### Results for crystals that contain lanthanum: effective electron mass and minimum direct gap

This table gives calculated values of the effective electron mass and minimum direct gap for 10 crystals that contain lanthanum. The calculations used PBEsol and were carried out in SIESTA 5.4.2. Prior to these calculations, the structures were relaxed with PBE. The mean atomic mass given in the table is not a result of the calculations. It follows directly from the chemical formula.

| crystal | structure | electron mass (mₑ) | minimum direct gap (eV) | mean atomic mass (u) |
|---|---|---|---|---|
| LaAl2BiO6 | P4/mmm | 0.40 | 3.0 | 49.78 |
| SrLiLaSn3O9 | P3m1 | 0.18 | 0.7 | 48.91 |
| LaYAl2O6 | I-42m | 0.63 | 3.6 | 37.78 |
| LaAl2BiO6 | P-3m1 | 0.45 | 2.4 | 49.78 |
| LaScSi2O7 | C2 | 2.15 | 4.7 | 32.00 |
| La3ScAl2O9 | P4/mmm | 0.57 | 2.9 | 43.98 |
| SrLiLaZr3O9 | P3m1 | 1.06 | 3.3 | 43.41 |
| LaLuAl2O6 | I-42m | 0.72 | 3.8 | 46.38 |
| La2ScInO6 | P4/mmm | 0.80 | 2.8 | 53.36 |
| KLaSn2O6 | Amm2 | 0.17 | 1.4 | 51.14 |

- The minimum direct gap ranges from 0.7 eV for SrLiLaSn3O9 to 4.7 eV for LaScSi2O7.
- Crystals with a larger effective electron mass generally have a larger minimum direct gap as well, although the relation is not strict.
- One deviation concerns SrLiLaZr3O9 and LaLuAl2O6. The effective electron mass is larger for SrLiLaZr3O9, at 1.06 mₑ against 0.72 mₑ, but the minimum direct gap of SrLiLaZr3O9, 3.3 eV, is smaller than that of LaLuAl2O6, 3.8 eV.